**Calculated formation energy, net spin moment per atom, density and volume per atom of crystals of 5 elements**

The table below collects the formation energy, net spin moment per atom, density and volume per atom of 6 crystals of 5 elements, all of them calculated with PBEsol in Quantum ESPRESSO.

| crystal | formation energy (eV/atom) | net moment per atom (μB) | density (g/cm³) | volume per atom (Å³) |
|---|---|---|---|---|
| BaSrNiWO6 (F-43m) | −2.36 | 0.20 | 7.5 | 12.5 |
| LiMgMn3ZnO8 (R3m) | −1.97 | 0.57 | 4.7 | 9.8 |
| Ba2Ni2S2OF2 (I4/mmm) | −1.94 | 0.05 | 5.8 | 16.2 |
| TiZn2Ni2SiO8 (Imm2) | −1.83 | 0.29 | 5.4 | 9.9 |
| KMgNiIO6 (P312) | −1.27 | 0.20 | 3.8 | 15.0 |
| Co2NiPtSi2Ge2 (Pmm2) | −0.35 | 0.06 | 9.4 | 12.6 |

Comparing the net spin moment per atom with the volume per atom, one finds that a larger net spin moment per atom goes with a smaller volume per atom in most of the table. Compare KMgNiIO6 and Co2NiPtSi2Ge2. Although the net spin moment per atom of KMgNiIO6 is larger (0.20 μB against 0.06 μB), its volume per atom (15.0 Å³) is larger than the 12.6 Å³ of Co2NiPtSi2Ge2.